**Formation energy, volume per atom and minimum direct gap computed for crystals of space group P-1**

Values of formation energy, volume per atom and minimum direct gap for 15 crystals of space group P-1 follow. They were calculated with r2SCAN+D3(BJ) in VASP.

| crystal | formation energy (eV/atom) | volume per atom (Å³) | minimum direct gap (eV) |
|---|---|---|---|
| TeH2C6S2I2 | 0.2302 | 19.74 | 0.81 |
| Sb2Te2Se | -0.1763 | 30.87 | 0.27 |
| PtH12C12N2Cl4 | -0.2325 | 11.33 | 1.12 |
| NiH12C12N2Cl4 | -0.2476 | 10.99 | 0.77 |
| Ge3Se2S4 | -0.2876 | 20.74 | 0.78 |
| Bi6Te3Se4S2 | -0.3452 | 30.27 | 1.17 |
| PBr2 | -0.5254 | 30.99 | 2.29 |
| MnS2 | -0.5593 | 15.97 | 0.41 |
| PCl2 | -0.7144 | 27.05 | 2.79 |
| Cd3Br4Cl2 | -1.2783 | 27.68 | 3.72 |
| Hf4TiSnS12 | -1.5867 | 21.91 | 0.72 |
| In2Ge4O11 | -1.6830 | 15.63 | 1.62 |
| Hf3Se2S4 | -1.7839 | 23.29 | 1.69 |
| Ga2Ge4O11 | -1.8502 | 14.16 | 2.55 |
| Al2Ge4O11 | -2.2388 | 13.45 | 2.89 |

The volume per atom is largest for PBr2 (30.99 Å³) and smallest for NiH12C12N2Cl4 (10.99 Å³). Across the table, volume per atom and formation energy vary without a clear relation. The 3 crystals that contain carbon have a mean volume per atom of 14.02 Å³, the others one of 22.67 Å³. In the series Al2Ge4O11 13.45 Å³, Ga2Ge4O11 14.16 Å³, In2Ge4O11 15.63 Å³, one element moves down its group and the volume per atom rises at each step.